With r2SCAN+rVV10 in VASP, we calculate the minimum direct gap, ionisation energy and electron affinity of 8 films with (010) faces and list them below. The calculations start from crystal structures that PBE has already relaxed.

| crystal | crystal structure | film | minimum direct gap (eV) | ionisation energy (eV) | electron affinity (eV) |
|---|---|---|---|---|---|
| BaAg2SnSe4(010) | I222 | 11.6 Å | 1.3 | 5.57 | 4.246 |
| SnSiO4(010) | Cmmm | 6.5 Å | 2.0 | 7.90 | 5.900 |
| AlGa2Sb2As(010) | Imm2 | 8.6 Å | 1.0 | 4.92 | 3.967 |
| B2AsN(010) | C2/m | 6.5 Å | 0.3 | 5.21 | 4.866 |
| MgSiP2(010) | Pna2_1 | 8.1 Å | 1.9 | 5.84 | 4.023 |
| Al4SbAsP2(010) | Cm | 4.1 Å | 2.3 | 5.93 | 3.670 |
| Ga3SbP2(010) | Imm2 | 18.2 Å | 0.9 | 4.76 | 4.081 |
| Ga3SbAs2(010) | Imm2 | 18.8 Å | 0.6 | 4.81 | 4.186 |

The minimum direct gap is largest for Al4SbAsP2(010) and smallest for B2AsN(010): 2.3 eV against 0.3 eV. Crystals with a higher ionisation energy mostly have a larger minimum direct gap as well. The tendency fails for B2AsN(010) against Ga3SbP2(010): the ionisation energy of B2AsN(010) is higher (5.21 eV versus 4.76 eV), and still its minimum direct gap is smaller (0.3 eV versus 0.9 eV). Splitting the table, we find a mean minimum direct gap of 0.8 eV among the 3 crystals that contain gallium and 1.6 eV among the remaining ones.